Calculated minimum direct gap and electron affinity of films that contain phosphorus

I calculated the minimum direct gap and electron affinity of 10 films that contain phosphorus with PBE+D3(BJ), using GPAW 26.7.0, and the values are collected below. Before these calculations, the structures were relaxed with PBE.

| crystal | crystal structure | film | minimum direct gap (eV) | electron affinity (eV) |
|---|---|---|---|---|
| LiBeP(100) | P4/nmm | 7.2 Å | 1.93 | 2.757 |
| InP(10-10) | wurtzite | 3.6 Å | 1.92 | 3.402 |
| GaIn2P3(100) | I-4m2 | 4.1 Å | 1.52 | 3.866 |
| Al3As2P(11-20) | P3m1 | 8.0 Å | 1.42 | 4.251 |
| In3As2P(11-20) | P3m1 | 6.5 Å | 0.89 | 4.304 |
| GaInSbP(11-20) | P3m1 | 6.4 Å | 0.72 | 4.426 |
| Ga2PN(11-20) | R3m | 5.3 Å | 0.83 | 4.527 |
| Ga3SbAsP(010) | Cm | 6.2 Å | 0.74 | 4.684 |
| Ga2AsP(11-20) | R3m | 6.0 Å | 0.67 | 4.784 |
| Al2GaP3(010) | Cc | 5.8 Å | 0.47 | 5.129 |

Of all entries, LiBeP(100) shows the largest minimum direct gap, at 1.93 eV, while the smallest minimum direct gap belongs to Al2GaP3(010), at 0.47 eV. In general, where the minimum direct gap is larger, the electron affinity tends to be smaller.

One exception is Ga2PN(11-20): its minimum direct gap is larger than that of GaInSbP(11-20) (0.83 eV against 0.72 eV), yet its electron affinity is larger (4.527 eV against 4.426 eV). Taking the 6 crystals that contain gallium separately, I get a mean minimum direct gap of 0.82 eV. The other crystals average 1.54 eV.